For this table we calculated the densities of states near the Fermi level of 10 crystals of space group Immm, using LDA (VWN) as implemented in FLEUR. The geometries going into these calculations come from a prior relaxation with r2SCAN. Keep in mind that the mean atomic mass comes from the chemical formula, not from the calculations.

| crystal | mean atomic mass (u) | DOS within 0.2 eV of the Fermi level (states/eV per atom) |
|---|---|---|
| Zr4NbN5 | 52.78 | 0.37 |
| Zr4MoN5 | 53.09 | 0.44 |
| Zr4HfN5 | 61.34 | 0.32 |
| Ba3Al2Pb2 | 125.76 | 0.39 |
| Ba3Al2Sn2 | 100.48 | 0.39 |
| TaNb2N3 | 68.13 | 0.47 |
| Ba2PdO3 | 71.51 | 0.18 |
| Zr4TiN5 | 48.28 | 0.36 |
| GaIn2Te2Se | 105.59 | 0.37 |
| CuAgAu2Sn2 | 133.80 | 0.34 |

The highest density of states near the Fermi level in this set belongs to TaNb2N3 (0.47 states/eV per atom). The lowest belongs to Ba2PdO3 (0.18 states/eV per atom). For these crystals, density of states near the Fermi level and mean atomic mass vary largely independently of each other.